## Point defects in crystals that contain silicon: calculated defect formation energy and gap between filled and empty levels

The following values of defect formation energy and gap between filled and empty levels for 6 point defects in crystals that contain silicon are calculated, not measured. The calculations used PBE as implemented in Quantum ESPRESSO 7.5.

```
crystal     crystal structure                                             defect  defect formation energy (eV)  gap between filled and empty levels (eV)
BaSi2                    Pnma                  Si interstitial, cell of 25 atoms                           2.2                                     0.000
SnSiO4                P-42_1m                Sn-on-Si antisite, cell of 24 atoms                           3.4                                     1.995
Si2GeSnO8                Cmmm                       Si vacancy, cell of 23 atoms                          12.8                                     0.000
Si3GeSn2N8                 C2  Ge-on-Si antisite (site 1 of 2), cell of 28 atoms                           2.4                                     1.636
Si7Ge                     R3m         Si vacancy (site 2 of 7), cell of 31 atoms                           2.9                                     0.266
Si7Ge3                     Cm  Ge-on-Si antisite (site 7 of 7), cell of 30 atoms                           0.0                                     0.645
```

No clear trend links the gap between filled and empty levels to the defect formation energy among these crystals. The 3 crystals that contain tin have a mean gap between filled and empty levels of 1.210 eV. For the remainder the mean is 0.304 eV.

These are neutral defects, with energies calculated for atoms exchanged with the pure elements.